Calculated band gaps for crystals of space group C2

We run r2SCAN+rVV10 calculations in VASP on 11 crystals of space group C2 and collect their band gaps in the table below. We take the crystal structures as relaxed beforehand with PBEsol, and compute everything here on top of them. Unlike the other columns, the mean atomic mass follows from the formula rather than from the calculations.

```json
[
  {"crystal": "HfSi3O8", "mean atomic mass (u)": 33, "band gap (eV)": 5.587},
  {"crystal": "LaLuTa2O8", "mean atomic mass (u)": 67, "band gap (eV)": 4.437},
  {"crystal": "HfTiO4", "mean atomic mass (u)": 48, "band gap (eV)": 2.947},
  {"crystal": "Zr2HfSi2PbO12", "mean atomic mass (u)": 45, "band gap (eV)": 2.912},
  {"crystal": "CsLiMn3O6", "mean atomic mass (u)": 36, "band gap (eV)": 1.453},
  {"crystal": "In2Ag2Te3Se", "mean atomic mass (u)": 113, "band gap (eV)": 0.444},
  {"crystal": "Ge4SnPb", "mean atomic mass (u)": 103, "band gap (eV)": 0.000},
  {"crystal": "TiMoSi2Ge2", "mean atomic mass (u)": 58, "band gap (eV)": 0.000},
  {"crystal": "LuYMg", "mean atomic mass (u)": 96, "band gap (eV)": 0.000},
  {"crystal": "TaNb2P3", "mean atomic mass (u)": 77, "band gap (eV)": 0.000},
  {"crystal": "AgAuSb3", "mean atomic mass (u)": 134, "band gap (eV)": 0.000}
]
```

When the band gap goes up, the mean atomic mass mostly goes down. Take LaLuTa2O8 and CsLiMn3O6. The band gap of LaLuTa2O8 is larger, 4.437 eV against 1.453 eV, but its mean atomic mass, 67 u, is higher than that of CsLiMn3O6, 36 u.

In2Ag2Te3Se and TiMoSi2Ge2 break the pattern too: In2Ag2Te3Se has the larger band gap (0.444 eV against 0.000 eV), yet its mean atomic mass is higher, 113 u against 58 u. If we split the table, the 5 crystals that contain oxygen average 3.467 eV in band gap, while the rest average 0.074 eV.